## Table of density of states near the Fermi level and maximum atomic spin moment for films that contain iron

The density of states near the Fermi level and maximum atomic spin moment given here for 11 films that contain iron come from LDA calculations in GPAW. All calculations use structures relaxed earlier with PBEsol.

| crystal | crystal structure | film | DOS within 0.2 eV of the Fermi level (states/eV per atom) | max. spin moment of an atom (μB) |
|---|---|---|---|---|
| AlFe2B2(100) | Cmmm | 7.2 Å | 0.732 | 0.85 |
| TiFeSb(110) | – | 8 Å, Ti at the surface | 0.977 | 1.25 |
| CaFe2P2(100) | I4/mmm | 3.8 Å | 1.224 | 1.30 |
| FeSn2(101) | I4/mcm | 8.1 Å | 0.834 | 1.90 |
| RbFe2As2(101) | I4/mmm | 10.7 Å | 0.903 | 1.99 |
| FeB(001) | Pnma | 4.0 Å | 0.551 | 2.17 |
| Fe2As(001) | P4/nmm | 11.5 Å | 0.842 | 2.34 |
| FeCoPt(0001) | – | 12 Å, Pt at the surface | 1.037 | 2.46 |
| FeCo2(11-20) | P-6m2 | 6.1 Å | 1.107 | 2.76 |
| Fe2CoPd(110) | P4/mmm | 3.8 Å | 0.836 | 2.81 |
| TiMnFe2Sb2(110) | – | 8 Å, Mn at the surface | 0.962 | 2.83 |

Across these crystals, maximum atomic spin moment and density of states near the Fermi level vary without a clear connection. The highest density of states near the Fermi level belongs to CaFe2P2(100) (1.224 states/eV per atom), the lowest density of states near the Fermi level to FeB(001) (0.551 states/eV per atom). The maximum atomic spin moment of FeCo2(11-20) (2.76 μB) nearly matches that of Fe2CoPd(110) (2.81 μB), while the density of states near the Fermi level differs clearly, 1.107 states/eV per atom against 0.836 states/eV per atom.